The table lists maximum zone-centre phonon frequency without LO shift, minimum optical phonon frequency and density for 12 crystals that contain tellurium. All values were calculated with SG4 in VASP 6.6.1.

| crystal | max. phonon at Γ, no LO shift (cm⁻¹) | min. optical phonon at Γ (cm⁻¹) | density (g/cm³) |
|---|---|---|---|
| Hg3PbTe4 (P-43m) | 121 | 11.1 | 7.3 |
| BaSrTe2 (R-3m) | 134 | 81.4 | 5.1 |
| ZnHg3Te4 (P-43m) | 167 | 16.7 | 7.5 |
| GaAgHg2Te4 (I-42m) | 195 | 22.4 | 7.0 |
| InCdAsTe (R3m) | 204 | 31.8 | 5.8 |
| Zn2GaAgTe4 (I-42m) | 207 | 37.8 | 5.9 |
| GaHgSbTe (R3m) | 209 | 25.5 | 6.9 |
| MgHg3Te4 (P-43m) | 243 | 16.5 | 6.9 |
| Mg5ZnTe6 (P-31m) | 295 | 42.3 | 5.3 |
| AlAgTe2 (P-4m2) | 340 | 35.5 | 5.4 |
| Ga3CuP2Te2 (P-4m2) | 341 | 46.7 | 5.3 |
| AlCuTe2 (Pmn2_1) | 347 | 39.8 | 5.3 |

Of all entries, ZnHg3Te4 has the highest density (7.5 g/cm³). BaSrTe2 has the lowest (5.1 g/cm³). Crystals with a higher density mostly have a lower minimum optical phonon frequency. The tendency does not hold for GaAgHg2Te4 and MgHg3Te4. GaAgHg2Te4 has a higher density (7.0 g/cm³ vs. 6.9 g/cm³). Its minimum optical phonon frequency is nonetheless higher (22.4 cm⁻¹ vs. 16.5 cm⁻¹). For the 5 crystals that contain mercury, the mean density is 7.1 g/cm³. For the rest it is 5.4 g/cm³.